# Point defects in crystals that contain oxygen compared by gap between filled and empty levels and maximum atomic spin moment

The table below lists the gap between filled and empty levels and maximum atomic spin moment of 11 point defects in crystals that contain oxygen, calculated with PBE in CP2K. The geometries are taken from an earlier relaxation carried out with PBEsol.

```
crystal    crystal structure                                      defect  gap between filled and empty levels (eV)  max. spin moment of an atom (μB)
NaMnO2                   P-1                Na vacancy, cell of 23 atoms                                       0.8                             3.765
Li2VAlO4                Pmmn          Li-on-V antisite, cell of 32 atoms                                       0.0                             1.582
LuScSi2O7                 C2                   N-doped, cell of 33 atoms                                       1.0                             0.837
ZrHfTi2O8               Cmm2                                     6.25% P                                       0.5                             0.795
ScBO3                   R-3c                  Ge-doped, cell of 40 atoms                                       0.7                             0.607
Zr2HfTiO8                I-4                  Sb-doped, cell of 48 atoms                                       0.2                             0.478
BiBrO                      –           Pb-doped, sheet, cell of 24 atoms                                       0.1                             0.237
Ag2BiO3                   Pc  Bi vacancy (site 2 of 2), cell of 23 atoms                                       0.0                             0.180
LiBO2                  I-42d                                      25% Zn                                       0.0                             0.176
Li2NbBiO6                R-3                Li vacancy, cell of 39 atoms                                       0.0                             0.170
La2ZnNiO6                R-3         La-on-Ni antisite, cell of 40 atoms                                       0.0                             0.092
```

The largest maximum atomic spin moment in the set belongs to the Na vacancy in NaMnO2 (3.765 μB), and the smallest belongs to the La-on-Ni antisite in La2ZnNiO6 (0.092 μB). As a rule, though with exceptions, a crystal whose gap between filled and empty levels is larger also has a larger maximum atomic spin moment. Compare Sb-doped Zr2HfTiO8 with the Li-on-V antisite in Li2VAlO4. The former has the larger gap between filled and empty levels, 0.2 eV against 0.0 eV, but its maximum atomic spin moment is smaller, 0.478 μB against 1.582 μB.